In this example we computed the Poisson's ratio and effective electron mass of 10 crystals of two elements. Every calculation used PBE and was run in GPAW 26.7.0.

| crystal | structure | Poisson's ratio | electron mass (mₑ) |
|---|---|---|---|
| GeTe | rock salt | 0.17 | 0.048 |
| Sn3As4 | P-43m | 0.26 | 0.092 |
| ZnO | zinc blende | 0.36 | 0.119 |
| PbTe | rock salt | 0.24 | 0.135 |
| ZnO | rock salt | 0.33 | 0.173 |
| SiGe | zinc blende | 0.20 | 0.270 |
| AlN | wurtzite | 0.25 | 0.292 |
| SrSe | rock salt | 0.23 | 0.399 |
| LiCl | rock salt | 0.24 | 0.469 |
| HfO2 | P2_1/c | 0.29 | 1.436 |

We looked for a trend between the effective electron mass and the Poisson's ratio and did not find one in this table. The highest Poisson's ratio in the table belonged to ZnO (zinc blende), with 0.36, and the lowest to GeTe, with 0.17.